Crystals that contain selenium: transverse speed of sound and formation energy

The transverse speed of sound and formation energy given here for 8 crystals that contain selenium are computed values. They come from LDA calculations carried out with VASP.

| crystal | structure | transverse speed of sound (km/s) | formation energy (eV/atom) |
|---|---|---|---|
| Li2Se | antifluorite | 3.09 | -1.3095 |
| LiAlSe2 | R-3m | 3.07 | -1.0684 |
| Mg2SeS | R3m | 2.47 | -1.3684 |
| Zn4TeSe2S | Amm2 | 2.36 | -0.6100 |
| Zn3Cd2Se2S3 | R3m | 2.21 | -0.6889 |
| Zn3Te2Se | I-4m2 | 2.15 | -0.4627 |
| Mg4TeSe2S | Amm2 | 2.15 | -1.1752 |
| CdHgTeSe | P3m1 | 1.41 | -0.2701 |

In this table, the formation energy mostly falls as the transverse speed of sound rises. A few crystals may depart from this. Compare Zn4TeSe2S with Mg4TeSe2S. The transverse speed of sound is 2.36 km/s for Zn4TeSe2S and 2.15 km/s for Mg4TeSe2S. The formation energy, however, is -0.6100 eV/atom for Zn4TeSe2S and -1.1752 eV/atom for Mg4TeSe2S, so that of Zn4TeSe2S is higher. The formation energy of CdHgTeSe is the highest in this set, at -0.2701 eV/atom. At the other end, Mg2SeS has a formation energy of -1.3684 eV/atom.